Table 1 gives calculated values of band gap and formation energy for 6 crystals of space group P23. The calculations used PBEsol and were run in Quantum ESPRESSO 7.5. Mean atomic masses are fixed by the composition. They do not depend on the calculations.

| crystal | mean atomic mass (u) | band gap (eV) | formation energy (eV/atom) |
|---|---|---|---|
| Au6SbAsO8 | 94.2 | 0.0 | −0.16 |
| Ag6AsPO8 | 55.1 | 0.0 | −0.81 |
| Ag6SbAsO8 | 60.7 | 0.0 | −0.53 |
| In6AsPO8 | 57.7 | 0.2 | −1.16 |
| Na6SbAsO8 | 28.9 | 2.6 | −1.59 |
| Li6AsPO8 | 17.2 | 4.4 | −2.10 |

The data show a tendency for the formation energy and the band gap to move in opposite directions. A crystal with a higher formation energy mostly has a smaller band gap.